Computed minimum direct gap, ionisation energy and electron affinity for a set of films that contain magnesium

The following table lists 9 films that contain magnesium together with their minimum direct gap, ionisation energy and electron affinity, values that were obtained from HSE06 calculations carried out in VASP 6.6.1. Structural relaxation had been performed earlier with PBEsol, and the resulting crystal structures were used as they were.

```
crystal	crystal structure	film	minimum direct gap (eV)	ionisation energy (eV)	electron affinity (eV)
MgH2(100)	rutile	15.6 Å	4.68	6.81	2.475
MgO(10-10)	wurtzite	5.7 Å	4.51	6.67	2.271
Mg4CdS5(100)	I-4m2	8.1 Å	3.69	6.82	3.125
MgTe(11-20)	–	9 Å, Te at the surface	3.51	6.49	2.979
MgZnPI(11-20)	P3m1	4.3 Å	3.29	6.07	2.964
Mg4TeSeS2(11-20)	P3m1	10.5 Å	3.19	6.13	2.947
MgZnHgTe3(11-20)	P3m1	4.5 Å	2.82	5.87	3.053
MgCdTeS(11-20)	R3m	8.6 Å	2.77	6.35	3.576
MgSnN2(11-20)	R3m	6.8 Å	1.38	5.83	4.451
```

Of all the crystals listed, Mg4CdS5(100) shows the highest ionisation energy (6.82 eV), while the lowest ionisation energy belongs to MgSnN2(11-20) (5.83 eV). In most cases, a crystal whose ionisation energy is higher than that of another also has the larger minimum direct gap of the two, though some pairs depart from this pattern. The comparison between MgCdTeS(11-20) and MgZnPI(11-20) does not fit this picture. The ionisation energy of MgCdTeS(11-20) is 6.35 eV, higher than the 6.07 eV of MgZnPI(11-20), but the minimum direct gap of MgCdTeS(11-20) is smaller, at 2.77 eV compared with 3.29 eV.